# Calculated minimum optical phonon frequency, lattice parameter a and maximum zone-centre phonon frequency without LO shift of crystals of space group I-42m that contain arsenic

I calculated the minimum optical phonon frequency, lattice parameter a and maximum zone-centre phonon frequency without LO shift of 8 crystals of space group I-42m that contain arsenic with MACE-MPA-0, running MACE, and set out the values in the table below.

| crystal | min. optical phonon at Γ (cm⁻¹) | a (Å) | max. phonon at Γ, no LO shift (cm⁻¹) |
|---|---|---|---|
| ZnBePb2As4 | 43.59 | 5.9328 | 479.4 |
| In4As3P | 60.07 | 6.1357 | 296.4 |
| ZnBeSn2As4 | 72.42 | 5.8220 | 484.9 |
| In2CdGeAs4 | 46.18 | 6.1419 | 227.3 |
| ZnBeSi2As4 | 91.69 | 5.4620 | 496.3 |
| Al4As3P | 110.76 | 5.6605 | 380.1 |
| Al4AsP3 | 130.62 | 5.5443 | 409.3 |
| Ga3AlAs4 | 84.68 | 5.7334 | 329.5 |

No crystal in the table exceeds In2CdGeAs4 in lattice parameter a (6.1419 Å), and none falls below ZnBeSi2As4 (5.4620 Å). By and large, minimum optical phonon frequency and lattice parameter a run against each other in this table. A counterexample: In4As3P (minimum optical phonon frequency 60.07 cm⁻¹, lattice parameter a 6.1357 Å) and ZnBePb2As4 (minimum optical phonon frequency 43.59 cm⁻¹, lattice parameter a 5.9328 Å). The minimum optical phonon frequency of In4As3P is higher, yet its lattice parameter a is larger. Among the crystals that contain aluminium, of which there are 3, the lattice parameter a averages 5.6461 Å, while among the rest it averages 5.8989 Å.

Some of these crystals exist only on paper, and calculations of this kind cannot settle whether all of them can be made.